This table collects the calculated substitution energy, distance to the site's neighbours and change in volume per atom of 8 indium-doped crystals. All values come from PET-OMat-S calculations carried out in UPET.

| crystal | crystal structure | defect | substitution energy (eV) | mean distance to neighbours (Å) | change in volume (%) |
|---|---|---|---|---|---|
| AlAgTe2 | I-42d | In-doped, cell of 40 atoms | 0.3 | 2.8370 | 1.071 |
| Ge3N4 | P31c | In-doped, cell of 28 atoms | 2.3 | 2.0739 | 3.101 |
| Mg2ZnO3 | P-3m1 | In-doped, cell of 48 atoms | 4.5 | 2.2086 | 2.656 |
| ThGa2 | I4_1/amd | In-doped, +1.6% biaxial strain in the (001) plane, cell of 30 atoms | 0.8 | 2.5683 | 0.801 |
| Ag | fcc | In-doped, cell of 27 atoms | −0.4 | 2.9619 | 0.800 |
| GaAlP2 | I-42d | In-doped, cell of 32 atoms | 0.9 | 2.5273 | 1.470 |
| ZrHfS4 | P2_1/m | In-doped, cell of 24 atoms | 4.5 | 2.7051 | 1.369 |
| Sc2Si2O7 | C2/m | In-doped, cell of 33 atoms | 5.1 | 2.2093 | 0.851 |

There is a general tendency for a larger distance to the site's neighbours to be accompanied by a lower substitution energy. Compare In-doped ZrHfS4 with In-doped GaAlP2: the distance to the site's neighbours is 2.7051 Å for In-doped ZrHfS4 and 2.5273 Å for In-doped GaAlP2, so larger for In-doped ZrHfS4, whereas the substitution energy of In-doped ZrHfS4, 4.5 eV, is higher than that of In-doped GaAlP2, 0.9 eV. Another exception is found for In-doped Sc2Si2O7 and In-doped Ge3N4. Of the two, In-doped Sc2Si2O7 has the larger distance to the site's neighbours, at 2.2093 Å against 2.0739 Å, but its substitution energy (5.1 eV) is higher than that of In-doped Ge3N4 (2.3 eV). The values of substitution energy span the interval between In-doped Ag, with −0.4 eV, and In-doped Sc2Si2O7, with 5.1 eV. Only neutral defects are included, and their energies are stated relative to the pure elements as the source and sink of atoms.